Computed band gap, ionisation energy and electron affinity of films that contain aluminium

All 10 films that contain aluminium in the table were run through SIESTA 5.4.2 with LDA to obtain their band gap, ionisation energy and electron affinity. Before these calculations, all crystal structures had been relaxed with PBEsol.

\begin{tabular}{lrrrrr}
\hline
crystal & crystal structure & film & band gap (eV) & ionisation energy (eV) & electron affinity (eV) \\
\hline
GaAlN2(110) & P4/mmm & 18.6 Å & 0.59 & 4.671 & 4.083 \\
Al2O3(11-20) & R3m & 6.0 Å & 4.02 & 7.116 & 3.095 \\
AlGaO3(11-20) & R3c & 4.9 Å & 1.99 & 7.093 & 5.102 \\
AlGaIn2Sb4(11-20) & P3m1 & 8.9 Å & 1.03 & 4.935 & 3.906 \\
AlGa2N3(11-20) & P3m1 & 7.9 Å & 1.79 & 5.839 & 4.050 \\
Al4SiO8(001) & C2/m & 7.4 Å & 2.31 & 6.954 & 4.641 \\
Al3In2AsP4(11-20) & R3m & 4.0 Å & 1.98 & 5.734 & 3.749 \\
AlGaInAs3(100) & Imm2 & 8.2 Å & 0.96 & 5.103 & 4.139 \\
AlNO4(100) & P2\_1 & 11.6 Å & 1.65 & 6.940 & 5.292 \\
CaAl2Si2(11-20) & P-3m1 & 8.3 Å & 0.33 & 3.810 & 3.476 \\
\hline
\end{tabular}

Crystals with a higher ionisation energy tend to have a larger band gap as well, though not in every case. Not every pair follows the tendency. The ionisation energy of AlNO4(100) is higher than that of Al3In2AsP4(11-20) (6.940 eV versus 5.734 eV), while its band gap of 1.65 eV is smaller than the 1.98 eV of Al3In2AsP4(11-20). Of all entries, Al2O3(11-20) comes out with the highest ionisation energy (7.116 eV) and CaAl2Si2(11-20) with the lowest ionisation energy (3.810 eV).